# Crystals of space group P2/m compared by minimum direct gap and formation energy

Values for minimum direct gap and formation energy of 10 crystals of space group P2/m come from PBE calculations run in GPAW 26.7.0.

| crystal | minimum direct gap (eV) | formation energy (eV/atom) |
|---|---|---|
| Cu7AuO4 | 0.287 | −0.311 |
| Pb6Se5S | 0.368 | −0.557 |
| Sc7InN8 | 0.436 | −1.616 |
| Cu7AgO4 | 0.474 | −0.341 |
| Al3Ga3Fe2 | 0.634 | −0.276 |
| Sc2AlIn3N6 | 0.992 | −0.565 |
| TiSi3O8 | 1.217 | −2.609 |
| MgCuF3 | 2.211 | −2.432 |
| Na5AgF6 | 2.565 | −2.403 |
| LaScO3 | 3.117 | −3.320 |

A higher formation energy usually goes with a smaller minimum direct gap. An exception: Al3Ga3Fe2 has a higher formation energy than Pb6Se5S (−0.276 eV/atom, −0.557 eV/atom), and still its minimum direct gap is larger (0.634 eV, 0.368 eV). At 3.117 eV, the minimum direct gap of LaScO3 is the largest here. The minimum direct gap of Cu7AuO4, 0.287 eV, is the smallest.